### Table: maximum shift of a host atom, outward shift of the neighbours and defect formation energy of point defects in crystals that contain gallium

This entry records the maximum shift of a host atom, outward shift of the neighbours and defect formation energy of 12 point defects in crystals that contain gallium. The values came from MACE-MPA-0 calculations run in MACE 0.3.16.

```json
[
  {"crystal": "Ga2InSb3", "crystal structure": "I-4m2", "defect": "Ga vacancy, cell of 29 atoms", "max. shift of a host atom (Å)": 0.27, "mean outward shift of neighbours (Å)": -0.3, "defect formation energy (eV)": 1.36},
  {"crystal": "Al2GaAs2P", "crystal structure": "P3m1", "defect": "Ga vacancy, cell of 23 atoms", "max. shift of a host atom (Å)": 0.29, "mean outward shift of neighbours (Å)": -0.2, "defect formation energy (eV)": 3.09},
  {"crystal": "Ga2SbAs", "crystal structure": "R3m", "defect": "As vacancy, cell of 27 atoms", "max. shift of a host atom (Å)": 2.56, "mean outward shift of neighbours (Å)": -0.7, "defect formation energy (eV)": 1.98},
  {"crystal": "Zn2AlGa3O8", "crystal structure": "R-3m", "defect": "Al-on-Zn antisite, cell of 28 atoms", "max. shift of a host atom (Å)": 0.15, "mean outward shift of neighbours (Å)": -0.1, "defect formation energy (eV)": -2.55},
  {"crystal": "GaInS2", "crystal structure": "–", "defect": "S vacancy (next to 3 Ga), sheet, cell of 35 atoms", "max. shift of a host atom (Å)": 0.34, "mean outward shift of neighbours (Å)": 0.3, "defect formation energy (eV)": 2.70},
  {"crystal": "Ga5As2P3", "crystal structure": "R3m", "defect": "As vacancy (site 2 of 2), cell of 29 atoms", "max. shift of a host atom (Å)": 0.50, "mean outward shift of neighbours (Å)": -0.4, "defect formation energy (eV)": 2.46},
  {"crystal": "GaInSe2", "crystal structure": "–", "defect": "In vacancy, sheet, cell of 31 atoms", "max. shift of a host atom (Å)": 1.01, "mean outward shift of neighbours (Å)": 0.0, "defect formation energy (eV)": 2.40},
  {"crystal": "Ga4In2As3N3", "crystal structure": "P3m1", "defect": "Ga vacancy (site 4 of 4), cell of 35 atoms", "max. shift of a host atom (Å)": 0.67, "mean outward shift of neighbours (Å)": 0.7, "defect formation energy (eV)": 1.88},
  {"crystal": "Ga5InAs6", "crystal structure": "Pmm2", "defect": "As vacancy (site 3 of 4), cell of 23 atoms", "max. shift of a host atom (Å)": 0.98, "mean outward shift of neighbours (Å)": -0.4, "defect formation energy (eV)": 2.23},
  {"crystal": "GaP", "crystal structure": "zinc blende", "defect": "P vacancy, cell of 31 atoms", "max. shift of a host atom (Å)": 0.42, "mean outward shift of neighbours (Å)": -0.4, "defect formation energy (eV)": 1.65},
  {"crystal": "Ga6Te3SeS2", "crystal structure": "–", "defect": "S vacancy, sheet, cell of 35 atoms", "max. shift of a host atom (Å)": 0.30, "mean outward shift of neighbours (Å)": -0.3, "defect formation energy (eV)": 2.60},
  {"crystal": "YGa3", "crystal structure": "P6_3/mmc", "defect": "Y-on-Ga antisite, cell of 24 atoms", "max. shift of a host atom (Å)": 0.34, "mean outward shift of neighbours (Å)": 0.0, "defect formation energy (eV)": 2.95}
]
```

Across these crystals, the maximum shift of a host atom showed no clear dependence on the outward shift of the neighbours. Of the crystals in the table, the Ga vacancy in Ga4In2As3N3 had the largest outward shift of the neighbours (0.7 Å) and the As vacancy in Ga2SbAs the smallest outward shift of the neighbours (−0.7 Å).